Tabulated are calculated elastic constant C12, transverse speed of sound and Poisson's ratio (SevenNet-0, SevenNet) for 12 crystals of space group R-3 that contain oxygen.

```
crystal,C12 (GPa),transverse speed of sound (km/s),Poisson's ratio
La3LuO6,85.8,2.498,0.343
AlInO3,138.3,3.616,0.311
YAlO3,139.8,3.747,0.324
La2ZrPbO6,101.2,2.444,0.307
MgSiO3,146.7,5.470,0.248
Li2NbVO6,71.4,4.189,0.260
MgMnO3,111.3,3.980,0.305
SiPbB2O6,83.5,3.165,0.311
La2TiPbO6,105.1,2.309,0.335
ZnGeO3,152.5,2.451,0.397
Ba2ZnB6O12,48.6,2.485,0.315
MgHfO3,121.1,3.102,0.297
```

Here the elastic constant C12 does not follow the transverse speed of sound in any evident way. ZnGeO3 and Ba2ZnB6O12 match closely in transverse speed of sound, at 2.451 km/s and 2.485 km/s, yet their elastic constants C12 are 152.5 GPa and 48.6 GPa. ZnGeO3 has the highest elastic constant C12 (152.5 GPa), Ba2ZnB6O12 the lowest (48.6 GPa).